Minimum direct gaps of crystals that contain bismuth

This table contains 10 crystals that contain bismuth with their minimum direct gaps, calculated with PBEsol in VASP. The calculations use structures previously relaxed with PBE. The mean atomic mass listed for each crystal follows directly from its formula.

```
crystal             minimum direct gap (eV)  mean atomic mass (u)
Tl2BiSbTe4 (C2/m)                       0.2                156.24
Cs4NbBiI12 (R-3m)                       0.4                130.91
BaLiBi (P-62m)                          0.4                117.75
Cs4NbBiBr12 (R-3m)                      0.5                 99.58
KHf2BiO6 (Fm-3m)                        0.9                 70.11
BiF3 (Pnma)                             4.5                 66.49
NaBiO2 (P2_1/m)                         1.8                 65.99
KSrZrBiO6 (F-43m)                       1.2                 52.29
AlBiO4 (P3_121)                         1.2                 49.99
LaAl2BiO6 (P4/mmm)                      3.1                 49.78
```

Among the crystals listed, minimum direct gap is largest for BiF3 and smallest for Tl2BiSbTe4, with 4.5 eV and 0.2 eV respectively. A larger minimum direct gap mostly goes with a lower mean atomic mass. The tendency does not hold for BiF3 compared with AlBiO4. Although BiF3 has the larger minimum direct gap (4.5 eV, against 1.2 eV for AlBiO4), its mean atomic mass of 66.49 u is higher than the 49.99 u of AlBiO4.